**Results for crystals that contain oxygen: band gaps**

Below are 10 crystals that contain oxygen. Their band gaps come from LDA calculations run in GPAW. These values rest on structures relaxed earlier with r2SCAN. Mean atomic masses are given for comparison. They follow from the formula and are not an output of the calculations. A calculation of this type cannot show that a crystal can be made. Several of the crystals here are so far only on paper.

```
crystal    structure  band gap (eV)  mean atomic mass (u)
In4CO4        Cmc2_1            1.1                    59
RuWO4           Cmmm            0.0                    58
FeSbO2F2        C2/c            0.4                    41
TiO2            C2/m            2.7                    27
Li3PO4          Pnma            5.9                    14
TiSi2GeO8         Pm            1.3                    25
Hf2SiSnO8      I-4m2            3.4                    53
Ba2TaSnO6     P4/mmm            0.0                    67
WMoO6         P4/mmm            0.0                    47
SrAl2B2O7        R32            4.5                    23
```

The band gap and the mean atomic mass tend to run against each other. A larger band gap usually comes with a lower mean atomic mass. Compare In4CO4 and WMoO6: the band gap is 1.1 eV for In4CO4 and 0.0 eV for WMoO6, while the mean atomic mass is 59 u and 47 u. So here the larger band gap goes with the higher mean atomic mass. The same holds for Hf2SiSnO8 against FeSbO2F2. With 3.4 eV, the band gap of Hf2SiSnO8 is larger than that of FeSbO2F2 (0.4 eV), and still the mean atomic mass of Hf2SiSnO8, 53 u, is higher than that of FeSbO2F2, 41 u.